For 10 crystals that contain tin, the Young's modulus, elastic constant C12 and mean nearest-neighbour distance given below were computed with the chgnet package at the CHGNet 0.3.0 level.

| crystal | Young's modulus (GPa) | C12 (GPa) | mean nearest-neighbour distance (Å) |
|---|---|---|---|
| CaSnO3 (cubic perovskite) | 188 | 114.11 | 2.202 |
| Sr2MnSnO6 (P4/mmm) | 162 | 78.77 | 2.119 |
| SnO2 (P4_2/mnm) | 147 | 132.16 | 2.090 |
| Ti2MnSnO6 (R3) | 108 | 108.11 | 1.984 |
| SnSO (P2_13) | 96 | 82.63 | 2.326 |
| Fe3Sn (Cu3Au type) | 82 | 94.71 | 2.701 |
| Si2Sn (P3m1) | 48 | 46.65 | 2.496 |
| IrSn2 (fluorite) | 14 | 102.33 | 2.779 |
| Mg2Sn (antifluorite) | 12 | 35.57 | 2.950 |
| SnSe (rock salt) | 8 | 42.87 | 3.031 |

In general, the mean nearest-neighbour distance is smaller where the Young's modulus is higher, although the relation is not strict. One departure from the trend concerns CaSnO3 and Ti2MnSnO6: the Young's modulus of CaSnO3 is higher (188 GPa versus 108 GPa), yet its mean nearest-neighbour distance (2.202 Å) is larger than that of Ti2MnSnO6 (1.984 Å). Averaged over the 5 crystals that contain oxygen, the Young's modulus is 140 GPa. The other crystals average 33 GPa. Among the crystals considered, CaSnO3 has the highest Young's modulus (188 GPa), while SnSe has the lowest (8 GPa).